Calculated formation energy, mean nearest-neighbour distance and maximum zone-centre phonon frequency without LO shift of crystals of two elements

For each of 11 crystals of two elements, the table shows the formation energy, mean nearest-neighbour distance and maximum zone-centre phonon frequency without LO shift. These are calculated values (LDA, SIESTA).

| crystal | formation energy (eV/atom) | mean nearest-neighbour distance (Å) | max. phonon at Γ, no LO shift (cm⁻¹) |
|---|---|---|---|
| GeSn (zinc blende) | 0.024 | 2.639 | 238 |
| Ag2O (Pn-3m) | -0.142 | 2.017 | 603 |
| AgO (P4_2/mmc) | -0.317 | 2.101 | 506 |
| In3Cu2 (P-3m1) | 0.076 | 2.681 | 191 |
| CuPt (R-3m) | -0.137 | 2.612 | 260 |
| Cr2Al (I4/mmm) | -0.113 | 2.415 | 403 |
| Bi3Sb (Pm) | 0.007 | 3.020 | 121 |
| InSb (wurtzite) | -0.084 | 2.803 | 185 |
| TiRu (CsCl type) | -0.777 | 2.623 | 234 |
| MgS (wurtzite) | -1.595 | 2.439 | 346 |
| WTe2 (P6_3/mmc) | 0.001 | 2.722 | 244 |

There is a clear tendency here. Where the mean nearest-neighbour distance is larger, the formation energy is usually higher too. InSb and GeSn are an exception. InSb has a larger mean nearest-neighbour distance than GeSn (2.803 Å and 2.639 Å), but a lower formation energy (-0.084 eV/atom and 0.024 eV/atom). Cr2Al and MgS have nearly the same mean nearest-neighbour distance (2.415 Å and 2.439 Å) but clearly different formation energy (-0.113 eV/atom and -1.595 eV/atom).